Exercise: distance to the site's neighbours and maximum gap near the Fermi level for a set of point defects in crystals that contain zinc

We calculated the distance to the site's neighbours and maximum gap near the Fermi level for 10 point defects in crystals that contain zinc with PBE in VASP. The results are given in the table.

| crystal | crystal structure | defect | mean distance to neighbours (Å) | max. gap near the Fermi level (eV) |
|---|---|---|---|---|
| Zn5BeO6 | P31m | 20% B | 1.5142 | 1.752 |
| Mg5ZnO6 | P31m | 6.67% Ga | 1.9238 | 2.611 |
| ZnGeO3 | R-3 | 12.5% Ga | 2.0131 | 2.067 |
| ZnWO4 | P2/c | Ta-doped, cell of 24 atoms | 2.0234 | 2.912 |
| ZnBeO2 | P3m1 | Bi-doped, cell of 48 atoms | 2.2406 | 1.386 |
| ZnS | R3m | Cd-doped, cell of 36 atoms | 2.5263 | 1.928 |
| Zn3SeS2 | Cm | Cl-doped, cell of 36 atoms | 2.6027 | 1.629 |
| CdZnS2 | P-4m2 | 25% In | 2.6166 | 0.970 |
| ZnCdTe2 | R3m | 25% Mn | 2.7484 | 0.569 |
| Mg2Zn3CdS6 | P3m1 | Bi-doped, cell of 36 atoms | 2.8002 | 1.173 |

- Crystals with a larger maximum gap near the Fermi level mostly had a smaller distance to the site's neighbours, though the tendency was not strict.
- One exception was Ta-doped ZnWO4. Its maximum gap near the Fermi level of 2.912 eV was larger than the 1.752 eV of Zn5BeO6 with 20% B, but its distance to the site's neighbours of 2.0234 Å was larger than the 1.5142 Å of Zn5BeO6 with 20% B.
- The largest maximum gap near the Fermi level in the table belonged to Ta-doped ZnWO4, at 2.912 eV, while ZnCdTe2 with 25% Mn had the smallest maximum gap near the Fermi level, at 0.569 eV.
- We split the table into the 3 crystals that contain cadmium and the others. The mean maximum gap near the Fermi level was 0.904 eV for the first group and 2.041 eV for the second.